**Formation energy, mean nearest-neighbour distance and density across crystals that contain indium**

Calculations with PBEsol in VASP gave the formation energy, mean nearest-neighbour distance and density listed here. The table holds 12 crystals that contain indium. Mean atomic mass comes from the formula alone. No calculation is needed.

| crystal | structure | formation energy (eV/atom) | mean atomic mass (u) | mean nearest-neighbour distance (Å) | density (g/cm³) |
|---|---|---|---|---|---|
| La2TiInO6 | P4/mmm | -2.784 | 54 | 2.13 | 6.85 |
| Sr2TaInO6 | Fm-3m | -2.750 | 57 | 2.17 | 6.91 |
| GaInO3 | P6_3/mmc | -1.828 | 47 | 1.99 | 6.67 |
| LaSc4InN6 | C2/m | -1.501 | 43 | 2.20 | 5.67 |
| Sc2In3B3N8 | Pm | -0.522 | 36 | 1.79 | 5.37 |
| In4SeS3 | Pm | -0.512 | 79 | 2.54 | 5.55 |
| In2MoGeS8 | I-4m2 | -0.233 | 55 | 2.27 | 2.43 |
| Al2In2BiP3 | Pm | -0.143 | 73 | 2.49 | 4.79 |
| AlIn2Sb2P | Cm | -0.141 | 89 | 2.53 | 5.00 |
| In5SbP4 | R3m | -0.141 | 82 | 2.57 | 5.02 |
| AlGaIn4Sb6 | P3m1 | -0.057 | 107 | 2.74 | 5.44 |
| Ta7In | Im-3m | 0.066 | 173 | 2.86 | 16.01 |

Mean atomic mass and mean nearest-neighbour distance tend to go together. Where the mean atomic mass is higher, the mean nearest-neighbour distance is usually larger too. The tendency does not hold for La2TiInO6 and LaSc4InN6. The mean atomic mass is 54 u for La2TiInO6 and 43 u for LaSc4InN6. The mean nearest-neighbour distance is 2.13 Å for La2TiInO6 and 2.20 Å for LaSc4InN6, so smaller for La2TiInO6.